### Computed formation energy, elastic constant C11 and Debye temperature of crystals that contain titanium

The table lists formation energy, elastic constant C11 and Debye temperature for 11 crystals that contain titanium. I calculated every value with SevenNet-l3i5, running SevenNet 0.13.0.

```
crystal,formation energy (eV/atom),C11 (GPa),elastic Debye temperature (K)
Mg2TiGeO6 (R3),-2.5156,310.4,659
TiMo2B6 (R-3m),-0.5978,471.2,602
Ba2SrTi3O9 (P-3m1),-3.0984,300.4,592
Zr2HfTiN4 (I-4m2),-1.7128,495.8,575
BaTiO3 (cubic perovskite),-3.0812,272.5,572
Y2TiAlO6 (P4/mmm),-3.0519,310.8,571
HfTi4CrN6 (P3m1),-1.5222,367.9,540
TiAlRu2 (Heusler),-0.7849,267.8,338
MgTiInC (P-6m2),-0.2396,153.5,312
HfTiCl6 (Fm-3m),-1.6470,102.6,278
BaTiSb2 (I4/mmm),-0.6857,61.5,179
```

Looking at elastic constant C11, Zr2HfTiN4 comes out highest at 495.8 GPa and BaTiSb2 lowest at 61.5 GPa. Where the Debye temperature is higher, the elastic constant C11 tends to be higher too.

Mg2TiGeO6 and Zr2HfTiN4 go the other way. The Debye temperature is 659 K for Mg2TiGeO6 and 575 K for Zr2HfTiN4, so higher for Mg2TiGeO6, but the elastic constant C11 of Mg2TiGeO6 is lower, 310.4 GPa against 495.8 GPa. Although Zr2HfTiN4 and Y2TiAlO6 are nearly matched in Debye temperature (575 K and 571 K), their elastic constant C11 is quite different, 495.8 GPa for Zr2HfTiN4 and 310.8 GPa for Y2TiAlO6.